The table below lists 14 crystals of space group R3m together with their volume per atom, formation energy and density, all of which were calculated with LDA in CP2K.

```
crystal	volume per atom (Å³)	formation energy (eV/atom)	density (g/cm³)
Mg2AsCl	25.91	-0.858	2.547
Mg5Te4S	30.76	-0.903	3.585
GaS	20.55	-0.774	4.112
Al4GaAs5	22.30	-0.466	4.112
Al3InBAs5	21.55	-0.174	4.479
MgZn3O4	11.56	-1.907	5.106
AlGaIn2As4	24.89	-0.284	5.221
InAs3Se3S3	20.93	-0.262	5.338
BSbN2	10.54	0.121	6.324
InSbTe3	30.40	-0.200	6.766
GeSn4C5	14.72	1.101	6.854
HgGeSb2	30.92	0.165	6.939
GeBi2Te2S2	26.79	-0.252	7.173
Hg2BiBr	35.22	-0.139	8.133
```

No clear trend emerges when the density is set against the volume per atom for the crystals listed here. The relation used throughout is simple: density is the mean atomic mass divided by the volume per atom. Expressing the mass in u and the volume in Å³, we multiply by 1.6605 to arrive at g/cm³. Grouping the table in two, the 3 crystals that contain tellurium reach a mean volume per atom of 29.32 Å³, and the other crystals one of 21.74 Å³.